Table of maximum atomic spin moment and gap between filled and empty levels: point defects in crystals that contain silicon

This table holds the maximum atomic spin moment and gap between filled and empty levels of 15 point defects in crystals that contain silicon. All values were computed in VASP 6.6.1 at the HSE06 level. All structures used here come from an earlier relaxation with PBEsol.

| crystal | crystal structure | defect | max. spin moment of an atom (μB) | gap between filled and empty levels (eV) |
|---|---|---|---|---|
| SiCO4 | P2_1 | B-doped, cell of 24 atoms | 0.36 | 0.6 |
| SiGe3O8 | C2 | 12.5% Cl | 0.36 | 1.9 |
| SiSn5 | P-3m1 | Cu interstitial, cell of 37 atoms | 0.07 | 0.0 |
| MgSiN2 | I-42d | 25% Al | 0.20 | 0.0 |
| SiGe7 | P3m1 | Mn-doped, cell of 32 atoms | 3.87 | 0.0 |
| Si3N4 | I-43d | C-doped, cell of 28 atoms | 0.38 | 2.4 |
| SiC | wurtzite | C interstitial, cell of 37 atoms | 0.36 | 0.9 |
| Si4SnC5 | I-4 | Si vacancy, cell of 29 atoms | 0.40 | 1.1 |
| SiGe5N8 | Pm | Ge vacancy (site 5 of 5), cell of 27 atoms | 0.79 | 0.0 |
| FeSi | P2_13 | 25% P | 1.19 | 0.1 |
| HfSiC2 | P3m1 | Al-doped, cell of 32 atoms | 0.20 | 0.3 |
| Si3Ge3N8 | P-6 | C-doped, cell of 28 atoms | 0.41 | 1.9 |
| Al2SiO5 | Cmcm | Al-on-Si antisite, cell of 48 atoms | 0.27 | 0.7 |
| SiO2 | C2 | 5% Sb | 0.37 | 2.2 |
| Si2Ge3SnN8 | Pm | 16.7% Al | 0.28 | 0.0 |

In this table the gap between filled and empty levels and the maximum atomic spin moment show no clear relation. Of the crystals in the table, Mn-doped SiGe7 has the largest maximum atomic spin moment, 3.87 μB, and the Cu interstitial in SiSn5 the smallest, 0.07 μB.